## Crystals of space group Pm-3n: density and volume per atom

For 7 crystals of space group Pm-3n, the density and volume per atom were calculated with r2SCAN, using VASP 6.6.1, and the results are collected in the following table. The column of mean atomic mass is obtained from the formula of each crystal rather than from the calculations.

\begin{tabular}{lrrr}
\hline
crystal & density (g/cm³) & volume per atom (Å³) & mean atomic mass (u) \\
\hline
ZrB3 & 4.8 & 10.6 & 31 \\
Ru & 12.0 & 14.0 & 101 \\
As & 6.4 & 19.4 & 75 \\
In & 7.0 & 27.1 & 115 \\
Sb & 7.3 & 27.7 & 122 \\
Sr & 2.6 & 56.9 & 88 \\
Ba & 3.4 & 66.9 & 137 \\
\hline
\end{tabular}

Ba stands at the upper end of the range, with a volume per atom of 66.9 Å³, and ZrB3 at the lower end, with 10.6 Å³. The table shows a broad tendency for the mean atomic mass to follow the volume per atom: where the volume per atom is larger, the mean atomic mass is usually higher too. One departure concerns Sr and In. With a volume per atom of 56.9 Å³, Sr exceeds In (27.1 Å³), while its mean atomic mass, at 88 u, is lower than that of In, at 115 u.